Calculated values of density of states near the Fermi level and volume per atom for 10 crystals of two elements follow. Method: rev-vdW-DF2. Program: CP2K 2026.2. Mean atomic mass is derived from composition and is not a calculated result.

| crystal | structure | DOS within 0.2 eV of the Fermi level (states/eV per atom) | mean atomic mass (u) | volume per atom (Å³) |
|---|---|---|---|---|
| TaW2 | Fmmm | 0.5 | 182.9 | 16.5 |
| Hf3N2 | R-3m | 0.3 | 112.7 | 13.8 |
| NbW2 | CdI2 type | 0.5 | 153.5 | 16.5 |
| GaPt2 | P-62m | 0.5 | 153.3 | 15.2 |
| WC | WC type | 0.1 | 97.9 | 10.4 |
| CdPd | CsCl type | 0.4 | 109.4 | 17.4 |
| LuN | rock salt | 0.0 | 94.5 | 13.2 |
| Li3Y | Fm-3m | 1.1 | 27.4 | 23.5 |
| CuAu | P4/mmm | 0.3 | 130.3 | 14.8 |
| Pt2Ge | P6_3/mmc | 0.6 | 154.3 | 16.0 |

Li3Y has the highest density of states near the Fermi level in the table (1.1 states/eV per atom), LuN the lowest density of states near the Fermi level (0.0 states/eV per atom). Density of states near the Fermi level and volume per atom tend to rise together: a higher density of states near the Fermi level mostly means a larger volume per atom. Pt2Ge is an exception: its density of states near the Fermi level is higher than that of CdPd (0.6 states/eV per atom against 0.4 states/eV per atom), yet its volume per atom is smaller (16.0 Å³ against 17.4 Å³).